## Calculated surface energy and mean nearest-neighbour distance for films that contain titanium

Below are surface energy and mean nearest-neighbour distance of 6 films that contain titanium. All values were calculated in the chgnet package with CHGNet 0.3.0.

| crystal | crystal structure | film | surface energy (J/m²) | mean nearest-neighbour distance (Å) |
|---|---|---|---|---|
| TiCoSi(10-10) | P-62m | 15.5 Å | 1.748 | 2.3999 |
| ZrTiN2(11-20) | R-3m | 7.7 Å | 1.251 | 2.0869 |
| TiSi2(001) | Fddd | 10.6 Å | 0.968 | 2.5372 |
| TiN(001) | rock salt | 6.4 Å | 0.852 | 2.0760 |
| TiRuO4(010) | Cmmm | 10.0 Å | 0.455 | 1.9292 |
| ZrTiO4(010) | P2_1/m | 7.7 Å | 0.441 | 1.8707 |

The mean nearest-neighbour distance ranges from 1.8707 Å for ZrTiO4(010) to 2.5372 Å for TiSi2(001). Surface energy and mean nearest-neighbour distance tend to rise together. TiCoSi(10-10) is an exception: its surface energy is higher than that of TiSi2(001) (1.748 J/m² against 0.968 J/m²), yet its mean nearest-neighbour distance is smaller (2.3999 Å against 2.5372 Å).